# Computed bulk modulus and Young's modulus for crystals of space group Pmm2

We calculated the bulk modulus and Young's modulus of 10 crystals of space group Pmm2 with PET-OMAD-S, running the calculations in UPET 0.3.1. The table gathers the results.

| crystal | bulk modulus (GPa) | Young's modulus (GPa) |
|---|---|---|
| TiRuMo2CN | 244.8 | 305.2 |
| NbW3Si4 | 194.7 | 156.8 |
| TaNb3P4 | 182.8 | 247.7 |
| HfW3Si4 | 174.9 | 159.8 |
| Al8SbAs6P | 66.6 | 90.9 |
| Zn6Te2SeS3 | 62.8 | 71.7 |
| Al6Sb3AsP2 | 62.5 | 81.8 |
| Ga6Sb3AsP2 | 58.8 | 82.1 |
| In6Sb3AsP2 | 48.9 | 57.3 |
| GaInBiAs | 45.4 | 48.1 |

The highest Young's modulus belongs to TiRuMo2CN (305.2 GPa), the lowest to GaInBiAs (48.1 GPa). A crystal with a higher Young's modulus will, more often than not, also have a higher bulk modulus. The trend breaks for Ga6Sb3AsP2 and Zn6Te2SeS3: Ga6Sb3AsP2 has a higher Young's modulus (82.1 GPa, against 71.7 GPa for Zn6Te2SeS3), but the bulk modulus of Ga6Sb3AsP2 is lower, at 58.8 GPa against 62.8 GPa. If we take only the crystals that contain arsenic, there are 5 of them, and their mean Young's modulus is 72.0 GPa. The remaining ones come to 188.2 GPa.